## The mean nearest-neighbour distance and density of crystals that contain nitrogen

For 16 crystals that contain nitrogen, the table gives the mean nearest-neighbour distance and density as calculated with vdW-DF3-opt1. The calculations were run in Quantum ESPRESSO. The mean atomic mass follows from the formula of each crystal, so it is known before any calculation is run.

| crystal | mean nearest-neighbour distance (Å) | mean atomic mass (u) | density (g/cm³) |
|---|---|---|---|
| Y2TaN3O (Immm) | 2.059 | 59.5 | 7.34 |
| AlGa3Bi3N (Pmm2) | 2.490 | 109.6 | 7.24 |
| ZrCdN2 (P3m1) | 2.185 | 57.9 | 6.97 |
| InN (wurtzite) | 2.160 | 64.4 | 6.88 |
| ZrCuN2 (P3m1) | 2.006 | 45.7 | 6.43 |
| ZnInNO (Pmc2_1) | 2.029 | 52.6 | 6.34 |
| ZrZnN2 (P3m1) | 2.031 | 46.2 | 6.30 |
| BaPbNCl (Pmm2) | 2.604 | 98.5 | 6.17 |
| GaInAsN (Pmc2_1) | 2.149 | 68.4 | 6.06 |
| LaMgNO (P4/mmm) | 2.338 | 48.3 | 5.27 |
| MgZrN2 (P3m1) | 2.082 | 35.9 | 4.72 |
| Mg2SbN3 (Cmc2_1) | 2.018 | 35.4 | 4.32 |
| Mg2AsN3 (Cmc2_1) | 1.895 | 27.6 | 3.75 |
| Al2PN (P3m1) | 2.034 | 24.7 | 2.71 |
| BN (P6_3/mmc) | 1.449 | 12.4 | 2.33 |
| H3C4N (P-1) | 1.169 | 8.1 | 1.44 |

The mean atomic mass mostly follows the mean nearest-neighbour distance, so that a larger mean nearest-neighbour distance tends to come with a higher mean atomic mass. ZnInNO and MgZrN2 are one counterexample. The mean nearest-neighbour distance of MgZrN2 (2.082 Å) is larger than that of ZnInNO (2.029 Å), but the mean atomic mass of MgZrN2 (35.9 u) is lower than that of ZnInNO (52.6 u). Looking at the mean nearest-neighbour distance column, BaPbNCl comes out on top with 2.604 Å and H3C4N at the bottom with 1.169 Å.